**Comparing crystals that contain gallium by maximum atomic spin moment and density of states near the Fermi level**

Below are 6 crystals that contain gallium with their maximum atomic spin moment and density of states near the Fermi level, as calculated in VASP with revTPSS. Before these calculations, all structures were relaxed with PBEsol. The mean atomic mass is simply derived from the formula, so it does not depend on the calculations.

```
crystal    structure  mean atomic mass (u)  max. spin moment of an atom (μB)  DOS within 0.2 eV of the Fermi level (states/eV per atom)
MnGa2GeO6      P-6m2                 36.30                             4.003                                                        0.1
MnGa2PbO6      P-6m2                 49.76                             3.607                                                        0.1
Mn3Ga         I4/mmm                 58.63                             2.796                                                        0.7
GaFe2Co      Heusler                 60.09                             2.183                                                        0.9
Mn3Ga2Co3      P-4m2                 60.13                             2.987                                                        0.8
GaFe2Au      Heusler                 94.60                             2.477                                                        0.8
```

There is a rough trend that the maximum atomic spin moment is smaller where the density of states near the Fermi level is higher. Mn3Ga2Co3 and Mn3Ga go the other way. Although the density of states near the Fermi level of Mn3Ga2Co3 (0.8 states/eV per atom) is higher than that of Mn3Ga (0.7 states/eV per atom), the maximum atomic spin moment of Mn3Ga2Co3 (2.987 μB) is larger than that of Mn3Ga (2.796 μB).